This table covers 6 point defects in crystals that contain sulfur. Their maximum gap near the Fermi level and maximum atomic spin moment were calculated with HSE06 using VASP 6.6.1. The crystal structures had been relaxed with PBE before these calculations.

```
crystal  crystal structure                                                               defect  max. gap near the Fermi level (eV)  max. spin moment of an atom (μB)
RbLaS2                R-3m  S vacancy, −2% biaxial strain in the (0001) plane, cell of 27 atoms                               3.186                               0.0
Ba3SrS4              Pm-3m                                    Sr interstitial, cell of 33 atoms                               2.794                               0.1
NaS               P6_3/mmc                                            P-doped, cell of 32 atoms                               1.154                               0.3
PtS2                     –                                  Pt vacancy, sheet, cell of 35 atoms                               1.076                               0.4
ZnS               wurtzite                                                               25% Fe                               0.464                               3.6
CdS               wurtzite                                           Mn-doped, cell of 36 atoms                               2.154                               4.4
```

Between ZnS with 25% Fe, at 0.464 eV, and the S vacancy in RbLaS2, at 3.186 eV, lie all other maximum gaps near the Fermi level of the table. In most cases, a crystal whose maximum gap near the Fermi level is larger has a smaller maximum atomic spin moment. Against the trend, Mn-doped CdS combines a larger maximum gap near the Fermi level than the Pt vacancy in PtS2 (2.154 eV versus 1.076 eV) with a larger maximum atomic spin moment (4.4 μB versus 0.4 μB).